**Work function and density of states near the Fermi level across a set of films that contain palladium**

The table below lists the work function and density of states near the Fermi level of 10 films that contain palladium, all calculated with WC in GPAW 26.7.0. Each crystal structure was first relaxed with PBE, and the calculations started from these geometries.

```
crystal           crystal structure                     film  work function (eV)  DOS within 0.2 eV of the Fermi level (states/eV per atom)
Pd2BiSb(11-20)                P-6m2                   10.5 Å                4.51                                                       0.53
Pd2Pt2Ru(100)                     –   8 Å, Ru at the surface                5.02                                                       1.58
InAu2Pd6Sb3(100)                  –   8 Å, Au at the surface                5.04                                                       0.61
Co2PdIrSi4(001)                   –   9 Å, Pd at the surface                4.73                                                       0.45
Co5Pd2(0001)                      –  14 Å, Pd at the surface                5.26                                                       0.96
Cu3Pd(111)               Cu3Au type                    8.6 Å                4.91                                                       0.32
PdPt(101)                    P4/mmm                   11.4 Å                5.54                                                       2.05
InPd2Sb(100)                      –   8 Å, In at the surface                4.55                                                       0.45
Pd3Pt2(100)                       –   8 Å, Pd at the surface                5.27                                                       2.03
AuPdSn8(010)                   C222                   17.6 Å                4.11                                                       0.47
```

- Of the crystals in the table, PdPt(101) has the highest density of states near the Fermi level, 2.05 states/eV per atom, and Cu3Pd(111) has the lowest, 0.32 states/eV per atom.
- In most cases, the crystal with the larger work function also has the higher density of states near the Fermi level.
- The tendency does not hold for Cu3Pd(111) and Pd2BiSb(11-20). The work function of Cu3Pd(111) is larger, 4.91 eV against 4.51 eV, but its density of states near the Fermi level, 0.32 states/eV per atom, is lower than that of Pd2BiSb(11-20), 0.53 states/eV per atom.
- Pd2Pt2Ru(100) (5.02 eV) and InAu2Pd6Sb3(100) (5.04 eV) are close in work function, yet they stand well apart in density of states near the Fermi level, at 1.58 states/eV per atom and 0.61 states/eV per atom.